We report here the formation energy and mean nearest-neighbour distance of 13 crystals of space group Imma. Each value comes from an r2SCAN calculation run in the unnamed code.

```
crystal     formation energy (eV/atom)  mean nearest-neighbour distance (Å)
InRuPb                           0.163                               2.8010
Si2Sn                            0.147                               2.4620
TbAl4                           −0.372                               2.7679
CoNiSi4                         −0.429                               2.2929
HfSnTe4                         −0.530                               2.9068
BaCu2PbTe4                      −0.639                               2.7762
ScInN2                          −1.017                               2.2662
ZrSnS4                          −1.102                               2.5629
HfWS4                           −1.133                               2.4499
NaNbWO6                         −2.471                               1.9636
KNbWO6                          −2.577                               2.0294
RbNbWO6                         −2.606                               2.0518
CsNbWO6                         −2.638                               2.0629
```

- When the crystals are compared pairwise, the one with the larger mean nearest-neighbour distance mostly has the higher formation energy too.
- An exception is found in HfSnTe4 and Si2Sn. The mean nearest-neighbour distance is 2.9068 Å for HfSnTe4 and 2.4620 Å for Si2Sn, so HfSnTe4 has the larger mean nearest-neighbour distance, while its formation energy, −0.530 eV/atom, is lower than that of Si2Sn, 0.147 eV/atom.
- The comparison of ZrSnS4 with CoNiSi4 also runs against the tendency. Although the mean nearest-neighbour distance of ZrSnS4 is larger (2.5629 Å against 2.2929 Å), its formation energy of −1.102 eV/atom is lower than the −0.429 eV/atom found for CoNiSi4.
- Si2Sn and HfWS4 have nearly the same mean nearest-neighbour distance (2.4620 Å and 2.4499 Å), but their formation energy differs clearly: 0.147 eV/atom against −1.133 eV/atom.